We calculated the entropy at 298 K and volume per atom of 10 crystals of space group P4/mmm that contain selenium with PET-OMAD-S, running the calculations in UPET 0.3.1. The table gathers the results.

| crystal | entropy at 298 K (J/(K·mol of atoms)) | volume per atom (Å³) |
|---|---|---|
| Ba2SeS | 44 | 33.639 |
| Y2SeS | 33 | 21.665 |
| Mg2SeS | 30 | 18.816 |
| LaYSe2 | 39 | 25.185 |
| Li4SeS | 23 | 16.253 |
| Ca2TeSe | 39 | 28.349 |
| K4SeS | 42 | 34.793 |
| Na4SeS | 35 | 24.473 |
| Sr2SeS | 38 | 28.227 |
| CaPbSe2 | 44 | 27.058 |

In Li4SeS 23 J/(K·mol of atoms), Na4SeS 35 J/(K·mol of atoms), K4SeS 42 J/(K·mol of atoms), a single element is replaced by the next one down its group each time, and the entropy at 298 K goes up with each replacement. As a rough rule, crystals with a higher entropy at 298 K also tend to have a larger volume per atom. The trend breaks for CaPbSe2 and Ca2TeSe: CaPbSe2 has a higher entropy at 298 K (44 J/(K·mol of atoms), against 39 J/(K·mol of atoms) for Ca2TeSe), but the volume per atom of CaPbSe2 is smaller, at 27.058 Å³ against 28.349 Å³. Splitting the table helps here. Crystals that contain sulfur, 7 in all, average 35 J/(K·mol of atoms) in entropy at 298 K, and the rest average 41 J/(K·mol of atoms).